**Point defects in crystals that contain nickel: substitution energy, maximum atomic spin moment and density of states near the Fermi level**

The table below lists the substitution energy, maximum atomic spin moment and density of states near the Fermi level of 11 point defects in crystals that contain nickel, all calculated with PBE in the unnamed code.

| crystal | crystal structure | defect | substitution energy (eV) | max. spin moment of an atom (μB) | DOS within 0.4 eV of the Fermi level (states/eV per atom) |
|---|---|---|---|---|---|
| V3Co2NiSi3 | P3m1 | Mn-doped, cell of 36 atoms | −0.28 | 0.26 | 0.49 |
| YNi5 | P6/mmm | Sr-doped, cell of 36 atoms | 1.89 | 0.40 | 1.15 |
| NiPd5 | P-3m1 | Cd-doped, cell of 24 atoms | −1.00 | 0.95 | 1.37 |
| Fe2CoNiB4 | Pm | Mo-doped, cell of 32 atoms | 0.66 | 1.11 | 0.58 |
| Fe3CoNi2 | Pmmm | Zn-doped, cell of 36 atoms | 0.13 | 2.64 | 0.95 |
| FeNi | Cmmm | Ru-doped, cell of 36 atoms | 0.46 | 2.71 | 0.93 |
| CrNiAs | P-62m | Si-doped, cell of 27 atoms | −0.52 | 2.72 | 0.61 |
| Fe4Co3Ni | Im-3m | Mn-doped, cell of 32 atoms | 0.10 | 2.80 | 0.86 |
| FeNi4 | I4/m | Ag-doped, cell of 30 atoms | 1.15 | 2.83 | 1.14 |
| FeNi6Pt | P4/mmm | Ag-doped, cell of 32 atoms | 0.91 | 2.89 | 1.14 |
| FeNi3 | I4/mmm | Mn-doped, cell of 32 atoms | −0.02 | 3.14 | 0.99 |

If you compare the density of states near the Fermi level with the maximum atomic spin moment, you will not find a consistent pattern in this table.